Calculated change in volume per atom, maximum gap near the Fermi level and substitution energy for phosphorus-doped crystals

The table lists change in volume per atom, maximum gap near the Fermi level and substitution energy for 11 phosphorus-doped crystals. All values were calculated with r2SCAN+D3(BJ) in the unnamed code.

```
crystal	crystal structure	defect	change in volume (%)	max. gap near the Fermi level (eV)	substitution energy (eV)
Mo3TeSeS4	Cm	P-doped, cell of 45 atoms	-0.882	0.79	1.70
ZrSeS	C2/m	P-doped, cell of 36 atoms	-0.954	0.79	2.83
Li2O	antifluorite	P-doped, cell of 48 atoms	6.437	3.72	7.93
SnS2	CdI2 type	P-doped, +1.6% biaxial strain in the (0001) plane, cell of 27 atoms	-2.827	1.14	2.37
GeBiTe3	P-31m	P-doped, cell of 30 atoms	-3.201	0.59	1.19
BiSb3Te5Se	R3m	P-doped, cell of 40 atoms	-1.640	0.47	1.23
MoTe4Br	P-1	P-doped, cell of 24 atoms	-2.006	0.83	1.01
ZrZnN2	P3m1	P-doped, cell of 36 atoms	2.635	2.14	1.33
HfSiC2	P3m1	P-doped, cell of 36 atoms	2.946	1.34	-0.75
HgO	Pnma	P-doped, cell of 32 atoms	2.780	0.62	2.08
ScAlGa4N6	Cm	P-doped, cell of 36 atoms	3.471	2.30	3.86
```

As a tendency, a larger change in volume per atom goes with a larger maximum gap near the Fermi level. P-doped HgO and P-doped SnS2 go against the tendency. The change in volume per atom is larger for P-doped HgO, at 2.780 % against -2.827 %. Its maximum gap near the Fermi level is still smaller, at 0.62 eV against 1.14 eV. Averaged over the 4 crystals that contain tellurium, the maximum gap near the Fermi level is 0.67 eV. The remaining crystals give 1.72 eV.